**Band gaps of crystals that contain barium**

The table lists the band gaps of 11 crystals that contain barium, calculated with PBEsol0 in the unnamed plane-wave code. Before these calculations, the structures were relaxed with PBEsol. The mean atomic mass is not a calculated result. It follows from the formula.

```
crystal     structure  mean atomic mass (u)  band gap (eV)
Ba3In2O6       I4/mmm                    67          2.951
Ba2HfTiO6       Fm-3m                    60          4.702
Ba2TiSnO6       Fm-3m                    54          5.303
Ba2ZrTiO6      P4/mmm                    51          4.029
BaSrTiSnO6        I-4                    49          5.458
BaTiO3           P4mm                    47          4.003
BaInBO3F2       P-62c                    44          6.201
BaSrTi2O6        I4mm                    42          4.030
BaGaBO3F2       P-62c                    38          7.853
BaScBO3F2       P-62c                    35          7.846
BaAlBO3F2       P-62c                    33          8.976
```

The mean atomic mass tends to fall as the band gap rises. Compare Ba2HfTiO6 with BaTiO3: the band gap is 4.702 eV and 4.003 eV, so Ba2HfTiO6 has the larger band gap. The mean atomic mass of Ba2HfTiO6 (60 u) is nevertheless higher than that of BaTiO3 (47 u).